Results for point defects in crystals that contain nitrogen: distance to the site's neighbours, substitution energy and change in volume per atom

We computed distance to the site's neighbours, substitution energy and change in volume per atom with MACE-MPA-0 in MACE for 9 point defects in crystals that contain nitrogen, and the table gives the results.

| crystal | crystal structure | defect | mean distance to neighbours (Å) | substitution energy (eV) | change in volume (%) |
|---|---|---|---|---|---|
| Ti2NbN3 | I4/mmm | Bi-doped, cell of 30 atoms | 2.3199 | 6.856 | 4.3 |
| AlGa2N3 | Cmc2_1 | Pb-doped, cell of 24 atoms | 2.1808 | 5.720 | 5.0 |
| Si2N2O | Cmc2_1 | H-doped, cell of 60 atoms | 1.6796 | 5.386 | 0.4 |
| YScGaN3 | P3m1 | C-doped, −3% biaxial strain in the (0001) plane, cell of 24 atoms | 2.2391 | 2.829 | 0.3 |
| Hf4CN3 | Pm-3m | S-doped, cell of 32 atoms | 2.4192 | 2.353 | 2.5 |
| Ga2PN | R3m | C-doped, cell of 28 atoms | 2.0397 | 1.412 | -0.3 |
| B2PN | Cm | C-doped, cell of 24 atoms | 1.6772 | 1.359 | 0.9 |
| BN | wurtzite | O-doped, −0.75% biaxial strain in the (0001) plane, cell of 36 atoms | 1.6318 | -0.590 | -0.2 |
| Y2Sc2AlN5 | R3m | O-doped, cell of 30 atoms | 2.4059 | -3.538 | -0.7 |

- The change in volume per atom runs from -0.7 % for O-doped Y2Sc2AlN5 up to 5.0 % for Pb-doped AlGa2N3.
- The change in volume per atom and the substitution energy move in the same direction for most of these crystals, with a larger change in volume per atom generally meaning a higher substitution energy.
- The tendency does not hold for S-doped Hf4CN3 compared with H-doped Si2N2O. Although the change in volume per atom of S-doped Hf4CN3 is larger, at 2.5 % against 0.4 %, its substitution energy of 2.353 eV is lower than the 5.386 eV of H-doped Si2N2O.

The defect energies assume atoms are exchanged with the pure elements, and the defects carry no charge.